**Crystals of space group P2/m: minimum direct gaps**

Logged here are 8 crystals of space group P2/m with their minimum direct gaps, computed at the r2SCAN level using VASP 6.6.1. Before these calculations, all structures were relaxed with r2SCAN+D3(BJ). Unlike the other columns, the mean atomic mass is not a computed quantity but follows from the formula.

```
crystal     minimum direct gap (eV)  mean atomic mass (u)
ZnCdH4O4                        2.6                    25
ZrPtS4                          1.1                    69
GaCuCl4                         1.0                    46
ZrSnS4                          1.0                    56
HfTiS4                          0.7                    59
GaCuBr4                         0.6                    75
Zr2HfTiSe8                      0.4                    87
BiSbTe2Se                       0.3                   133
```

On the whole, crystals with a higher mean atomic mass have a smaller minimum direct gap. The tendency is not without exceptions. ZrPtS4 goes against this: its mean atomic mass is higher than that of GaCuCl4 (69 u against 46 u), yet its minimum direct gap is larger (1.1 eV against 1.0 eV).